Films that contain phosphorus: electron affinity, band gap and ionisation energy

The table lists the electron affinity, band gap and ionisation energy of 9 films that contain phosphorus. All values were calculated with RPBE in GPAW 26.7.0. Structural relaxation was done separately, using PBEsol.

\begin{tabular}{lrrrrr}
\hline
crystal & crystal structure & film & electron affinity (eV) & band gap (eV) & ionisation energy (eV) \\
\hline
AlGa2Sb2P(11-20) & P3m1 & 6.3 Å & 4.722 & 0.2 & 4.88 \\
BP(10-10) & – & 8 Å, B at the surface & 4.333 & 0.7 & 5.03 \\
Al5As2P3(100) & Imm2 & 7.9 Å & 4.202 & 1.3 & 5.55 \\
Al2Ga4SbAsP4(11-20) & – & 8 Å, As at the surface & 4.059 & 1.0 & 5.10 \\
GaBP2(11-20) & P3m1 & 3.5 Å & 4.004 & 1.3 & 5.32 \\
Al2Ga4BiSbP4(11-20) & – & 8 Å, Bi at the surface & 3.827 & 0.9 & 4.73 \\
AlGa2AsP2(11-20) & P3m1 & 3.9 Å & 3.437 & 2.0 & 5.41 \\
GaIn2As2P(010) & Cm & 4.2 Å & 3.419 & 1.7 & 5.13 \\
In2SbP(11-20) & P3m1 & 4.4 Å & 3.279 & 1.7 & 4.99 \\
\hline
\end{tabular}

The electron affinity of AlGa2Sb2P(11-20) is the largest in this set, at 4.722 eV. At the other end, In2SbP(11-20) has an electron affinity of 3.279 eV. Band gap and electron affinity tend to move in opposite directions. Where the band gap is larger, the electron affinity is usually smaller. The trend does not hold for Al5As2P3(100) and Al2Ga4BiSbP4(11-20). Al5As2P3(100) has a larger band gap than Al2Ga4BiSbP4(11-20) (1.3 eV and 0.9 eV). Its electron affinity of 4.202 eV is still larger than the 3.827 eV of Al2Ga4BiSbP4(11-20).